Calculated Poisson's ratio and Young's modulus of crystals of two elements

For 9 crystals of two elements, the table gives the Poisson's ratio and Young's modulus as calculated with BLYP+D3(BJ) in SIESTA 5.4.2.

| crystal | Poisson's ratio | Young's modulus (GPa) |
|---|---|---|
| Ba2Si (antifluorite) | 0.34 | 25 |
| Sr2Si (antifluorite) | 0.27 | 43 |
| Mg3Bi2 (P-3m1) | 0.30 | 52 |
| HgTe (P3_221) | 0.21 | 60 |
| Mg3Sb2 (P-3m1) | 0.29 | 61 |
| Mg3As2 (P-3m1) | 0.28 | 83 |
| ZnTe (P6_222) | 0.28 | 84 |
| MgTe (rock salt) | 0.20 | 99 |
| Mg2Si (antifluorite) | 0.17 | 127 |

Crystals with a higher Young's modulus tend to have a lower Poisson's ratio. A counterexample is Mg3Sb2, whose Young's modulus of 61 GPa is higher than the 43 GPa of Sr2Si, while its Poisson's ratio, 0.29, is higher than the 0.27 found for Sr2Si. Along the series Mg3As2 0.28, Mg3Sb2 0.29, Mg3Bi2 0.30, in which one element moves down its group, the Poisson's ratio rises at every step. The Young's modulus hardly separates HgTe from Mg3Sb2, at 60 GPa and 61 GPa, while the Poisson's ratio does, at 0.21 and 0.29. No crystal in the table exceeds the Poisson's ratio of Ba2Si (0.34), and none falls below that of Mg2Si (0.17).